## A table of crystals of four elements with their effective hole mass and band gap

Below are the effective hole mass and band gap of 14 crystals of four elements. We calculated them with PBE, using CP2K 2026.2. Before these calculations, each crystal structure had been relaxed with PBEsol. Mean atomic mass comes from the chemical formula alone. No calculation was needed for it.

| crystal | mean atomic mass (u) | hole mass (mₑ) | band gap (eV) |
|---|---|---|---|
| Cd6TeSe2S3 (Cm) | 88.02 | 0.248 | 0.43 |
| ScTaPb2O6 (Amm2) | 73.63 | 0.551 | 2.83 |
| CaSnPbCl6 (P312) | 64.30 | 0.874 | 2.96 |
| TiMnPb2O6 (Fm-3m) | 61.32 | 0.377 | 0.63 |
| Sr2TiPbO6 (P4mm) | 52.63 | 1.537 | 0.85 |
| Y2Al2In3N7 (R3m) | 48.16 | 0.911 | 1.44 |
| TiSnS2O2 (Cmmm) | 43.78 | 0.961 | 0.34 |
| HfSi2SnO8 (P3m1) | 40.11 | 2.114 | 2.96 |
| Li2TaNbO6 (C2) | 38.37 | 1.493 | 3.82 |
| SrSc2ZrO6 (P2_1/c) | 36.48 | 2.477 | 3.06 |
| YAl3Ga2N6 (Cm) | 32.78 | 1.460 | 2.50 |
| CsLiH2O2 (Pm) | 28.98 | 1.505 | 3.06 |
| YScAl2O6 (P2_1/c) | 28.38 | 1.196 | 3.31 |
| Li8SiGeO8 (Amm2) | 15.79 | 2.774 | 4.63 |

The largest effective hole mass belongs to Li8SiGeO8, with 2.774 mₑ. The smallest effective hole mass belongs to Cd6TeSe2S3, with 0.248 mₑ. On the whole, a crystal with a higher mean atomic mass has a smaller effective hole mass. This is a tendency, not a law. Compare HfSi2SnO8 and YScAl2O6. HfSi2SnO8 has the higher mean atomic mass, 40.11 u against 28.38 u. But its effective hole mass, 2.114 mₑ, is larger than the 1.196 mₑ of YScAl2O6.